**Crystals that contain lithium and their volume per atom and density**

The volume per atom and density given here for 13 crystals that contain lithium are calculated values, obtained with SevenNet-0 in SevenNet 0.13.0.

```
crystal	structure	volume per atom (Å³)	density (g/cm³)
LiAlO2	P3m1	10.41	2.628
LiZnAl	P4mm	17.33	3.172
Li6Hf2S7	C2/c	18.49	3.731
LiInO	P4_222	17.07	4.468
Li16Sb2N8O	R-3	10.00	2.969
LiAlSn2O6	P4/mmm	12.88	4.736
LiGa2Au	Heusler	16.39	8.699
Li2CdSnS4	Pmn2_1	23.46	3.302
LiAgO	half-Heusler	13.34	5.427
Li2TaVO6	R3	10.31	5.505
Ca2LiAl3	C2/m	22.02	2.111
LiTaNbInN4	I-4m2	11.00	8.519
LiPd2Bi	Pm-3m	17.65	10.085
```

The volume per atom ranges from 10.00 Å³ for Li16Sb2N8O to 23.46 Å³ for Li2CdSnS4. In the present data, the density and the volume per atom are not related in any evident way.

Density is obtained by dividing the mean atomic mass by the volume per atom. With the mass in u and the volume in Å³, the quotient is multiplied by 1.6605 to give g/cm³. The 6 crystals that contain oxygen have a mean volume per atom of 12.34 Å³, against 18.05 Å³ for the remaining ones. It cannot be concluded from these calculations that all of the crystals can be made. Some exist only on paper.